This table lists the elastic constant C12, minimum optical phonon frequency and volume per atom of 11 crystals with the half-Heusler structure. We calculate all values with PET-OMAD-S in UPET.

```json
[
  {"crystal": "LiAlSi", "C12 (GPa)": 37.14, "min. optical phonon at Γ (cm⁻¹)": 343.59, "volume per atom (Å³)": 17.102},
  {"crystal": "TiPtSi", "C12 (GPa)": 147.41, "min. optical phonon at Γ (cm⁻¹)": 254.45, "volume per atom (Å³)": 16.605},
  {"crystal": "RuMoSi", "C12 (GPa)": 186.22, "min. optical phonon at Γ (cm⁻¹)": 229.26, "volume per atom (Å³)": 15.848},
  {"crystal": "AlCuRu", "C12 (GPa)": 152.45, "min. optical phonon at Γ (cm⁻¹)": 223.46, "volume per atom (Å³)": 14.671},
  {"crystal": "HfPtGe", "C12 (GPa)": 129.18, "min. optical phonon at Γ (cm⁻¹)": 169.40, "volume per atom (Å³)": 18.964},
  {"crystal": "LiCuS", "C12 (GPa)": 52.27, "min. optical phonon at Γ (cm⁻¹)": 163.80, "volume per atom (Å³)": 13.654},
  {"crystal": "MgCuSb", "C12 (GPa)": 50.00, "min. optical phonon at Γ (cm⁻¹)": 159.72, "volume per atom (Å³)": 19.482},
  {"crystal": "LuPdSb", "C12 (GPa)": 62.15, "min. optical phonon at Γ (cm⁻¹)": 138.03, "volume per atom (Å³)": 22.312},
  {"crystal": "YPtP", "C12 (GPa)": 91.57, "min. optical phonon at Γ (cm⁻¹)": 122.24, "volume per atom (Å³)": 20.135},
  {"crystal": "YPtBi", "C12 (GPa)": 63.10, "min. optical phonon at Γ (cm⁻¹)": 112.63, "volume per atom (Å³)": 24.469},
  {"crystal": "YGaPb", "C12 (GPa)": 43.62, "min. optical phonon at Γ (cm⁻¹)": 92.80, "volume per atom (Å³)": 26.847}
]
```

The minimum optical phonon frequency and the volume per atom tend to move in opposite directions: a higher minimum optical phonon frequency usually comes with a smaller volume per atom. Compare LiAlSi with LiCuS: LiAlSi has a higher minimum optical phonon frequency (343.59 cm⁻¹ against 163.80 cm⁻¹), and still its volume per atom is larger (17.102 Å³ against 13.654 Å³).

The mean volume per atom is 23.817 Å³ among the 3 crystals that contain yttrium and 17.330 Å³ among the others. At 26.847 Å³, the volume per atom of YGaPb is the largest in the table. LiCuS sits at the other end with 13.654 Å³.